Calculated degree of spin polarisation near the Fermi level and volume per atom of crystals that contain oxygen

With PBEsol in GPAW 26.7.0, the degree of spin polarisation near the Fermi level and volume per atom were calculated for 6 crystals that contain oxygen, and the table collects the results.

```
crystal,structure,degree of spin polarisation (%),volume per atom (Å³)
Fe3SO6,R3,75,11.7
ScFe2RuO6,R3,69,10.4
NiO,zinc blende,44,10.7
SrRuO3,P4/mbm,30,11.9
Cu2OF2,I4_1/amd,11,16.0
BaCaRu2O6,P4/mmm,6,12.1
```

Of the crystals listed, Cu2OF2 has the largest volume per atom, at 16.0 Å³, and ScFe2RuO6 the smallest volume per atom, at 10.4 Å³. Where the volume per atom is larger, the degree of spin polarisation near the Fermi level is mostly lower. A counterexample is Fe3SO6, whose volume per atom of 11.7 Å³ is larger than the 10.4 Å³ of ScFe2RuO6, while its degree of spin polarisation near the Fermi level, 75 %, is higher than the 69 % found for ScFe2RuO6. Fe3SO6 and SrRuO3 have nearly the same volume per atom, 11.7 Å³ and 11.9 Å³, but clearly different values of degree of spin polarisation near the Fermi level, 75 % and 30 %.